**Table of volume per atom and formation energy for crystals that contain titanium**

The table below lists the volume per atom and formation energy of 17 crystals that contain titanium, which we calculate with PBE in the unnamed plane-wave code.

\begin{tabular}{lrrr}
\hline
crystal & structure & volume per atom (Å³) & formation energy (eV/atom) \\
\hline
Ba2TiMnO6 & P4/mmm & 12.5 & -2.6339 \\
TiPdRu2Si2 & P-6m2 & 14.1 & -0.2558 \\
CaTi2PbSO5 & Amm2 & 15.1 & -2.4548 \\
TiCo6Ge6 & P6/mmm & 13.0 & -0.2789 \\
TiZn2Ni2Au & P4mm & 13.9 & -0.2935 \\
YbTiWO6 & P4mm & 13.1 & -2.7013 \\
TiRuPb2O6 & P4/mmm & 12.5 & -1.6006 \\
TiTa2CrW2 & C2/m & 16.4 & -0.0618 \\
Hf3TiO8 & P-4m2 & 11.1 & -3.2488 \\
Hf5Ti5Nb2 & Pm & 19.6 & 0.0709 \\
ZrTiCrN3 & P3m1 & 10.1 & -1.2421 \\
HfTi2MoSi4 & Pmmm & 15.4 & -0.3840 \\
TiVO4 & Pc & 10.4 & -2.6610 \\
Y3Ti3Al2C2 & P4mm & 18.8 & -0.3639 \\
ZrHfTi2O8 & I-4 & 10.9 & -3.2169 \\
Ca2ZrTiO6 & Pmm2 & 13.8 & -3.1360 \\
Ti4SiGe & P-6m2 & 15.5 & -0.5951 \\
\hline
\end{tabular}

Crystals with a higher formation energy mostly have a larger volume per atom as well. One departure is seen for ZrTiCrN3, whose formation energy of -1.2421 eV/atom is higher than the -3.1360 eV/atom of Ca2ZrTiO6, while its volume per atom of 10.1 Å³ is smaller than the 13.8 Å³ of Ca2ZrTiO6. Hf5Ti5Nb2 shows the largest volume per atom in the table, at 19.6 Å³, while ZrTiCrN3 has the smallest, at 10.1 Å³. A mean volume per atom of 11.6 Å³ holds for the 3 crystals that contain zirconium, against 14.4 Å³ for the remaining ones.